**C-axis product of resistivity and mean free path, volume per atom, density of states near the Fermi level and electron–phonon coupling constant of crystals of space group R-3m**

We collect here the c-axis product of resistivity and mean free path, volume per atom, density of states near the Fermi level and electron–phonon coupling constant of 11 crystals of space group R-3m. PBEsol calculations in the unnamed plane-wave code provide every value.

| crystal | c-axis product of resistivity and mean free path (×10⁻¹⁶ Ω m²) | volume per atom (Å³) | DOS within 0.2 eV of the Fermi level (states/eV per atom) | electron–phonon coupling λ |
|---|---|---|---|---|
| CoPtO2 | 51636.4 | 10.09 | 0.17 | 0.08 |
| YHfN2 | 10.7 | 12.62 | 0.22 | 0.40 |
| ScHfN2 | 10.1 | 11.25 | 0.22 | 0.40 |
| LaHfN2 | 15.5 | 13.97 | 0.27 | 0.43 |
| Hf2PC | 28.0 | 14.74 | 0.30 | 0.44 |
| AuSn2 | 11.7 | 24.68 | 0.44 | 0.71 |
| BaSi2 | 25.4 | 26.47 | 0.50 | 0.59 |
| Ta3Mo2 | 10.6 | 16.59 | 0.73 | 0.32 |
| RhRu | 4.8 | 13.41 | 0.99 | 0.46 |
| NiIr | 3.9 | 12.43 | 1.52 | 0.43 |
| Y | 12.8 | 30.94 | 1.53 | 0.52 |

Crystals with a larger electron–phonon coupling constant tend to have a larger volume per atom as well. Compare NiIr with Ta3Mo2: the electron–phonon coupling constant of NiIr, 0.43, exceeds that of Ta3Mo2, 0.32, yet the volume per atom of NiIr, 12.43 Å³, is smaller than the 16.59 Å³ of Ta3Mo2. The comparison of AuSn2 with Y gives a further counterexample. Here AuSn2 has the larger electron–phonon coupling constant (0.71 against 0.52), and its volume per atom nonetheless is smaller (24.68 Å³ against 30.94 Å³).